Below are 15 crystals of three elements with their formation energy and density of states near the Fermi level. All values were calculated with LDA in VASP 6.6.1.

| crystal | formation energy (eV/atom) | DOS within 0.2 eV of the Fermi level (states/eV per atom) |
|---|---|---|
| MnCrTe2 (Pnnm) | 0.155 | 0.869 |
| CdCuO2 (P3m1) | -0.839 | 0.754 |
| Ti3MoN2 (Imm2) | -1.379 | 0.662 |
| Ta2NbP3 (P-3m1) | -0.571 | 0.651 |
| Al2PtIr (Heusler) | -0.896 | 0.593 |
| Ni3Ag3Sn2 (Pmm2) | 0.022 | 0.567 |
| ZrTiN (Pmn2_1) | -1.534 | 0.519 |
| LiGa2Co (Heusler) | -0.391 | 0.492 |
| CuSiC (half-Heusler) | 1.363 | 0.475 |
| SiGe2Sn (P2) | 0.217 | 0.401 |
| CsHg4As3 (P4/mmm) | -0.048 | 0.384 |
| ZrHf4N5 (I4/mmm) | -2.211 | 0.299 |
| LaAuSb2 (P4/nmm) | -0.814 | 0.290 |
| SiSn2C (R3m) | 0.572 | 0.218 |
| CdCuO2 (P4/mmm) | -0.958 | 0.184 |

Comparing formation energy with density of states near the Fermi level across these crystals, I find no recognisable pattern. Of all the crystals here, CuSiC has the highest formation energy (1.363 eV/atom) and ZrHf4N5 the lowest (-2.211 eV/atom). Split the table into the 3 crystals that contain nitrogen and the rest, and the mean formation energy is -1.708 eV/atom in the first group and -0.182 eV/atom in the second.